### Mean nearest-neighbour distance, surface energy and work function for a set of films that contain nickel

Below are the calculated mean nearest-neighbour distance, surface energy and work function of 10 films that contain nickel. All values were obtained with r2SCAN in the unnamed code.

```
crystal         crystal structure    film  mean nearest-neighbour distance (Å)  surface energy (J/m²)  work function (eV)
BeNi(110)               CsCl type   9.1 Å                                2.219                   2.54                5.20
HfCoNiSi2(100)              I-4m2   3.7 Å                                2.233                   2.31                4.44
Co2NiSi6(100)              I4/mmm   3.8 Å                                2.270                   1.74                4.81
NiPtSi2(010)               Pmc2_1  22.9 Å                                2.315                   2.19                4.71
NiGe(100)                    Pnma  10.8 Å                                2.340                   1.97                4.76
NiPdGe2(100)               Pmn2_1   5.3 Å                                2.356                   1.27                4.45
Nb2Ni(101)                 I4/mcm  11.4 Å                                2.528                   2.64                4.14
Ni3Sn3Bi(010)                  Cm   4.1 Å                                2.531                   0.90                4.40
La2Ni2Sn(100)              P4/mbm   7.5 Å                                2.578                   1.12                2.47
NiAuSn8(010)                 C222   5.8 Å                                2.686                   0.30                4.32
```

Across the table, the mean nearest-neighbour distance generally falls as the surface energy rises. The tendency does not hold for Nb2Ni(101) and Co2NiSi6(100). Although Nb2Ni(101) has the higher surface energy, 2.64 J/m² compared with 1.74 J/m², its mean nearest-neighbour distance of 2.528 Å is larger than the 2.270 Å of Co2NiSi6(100). The mean surface energy is 0.77 J/m² among the 3 crystals that contain tin and 2.09 J/m² among the others.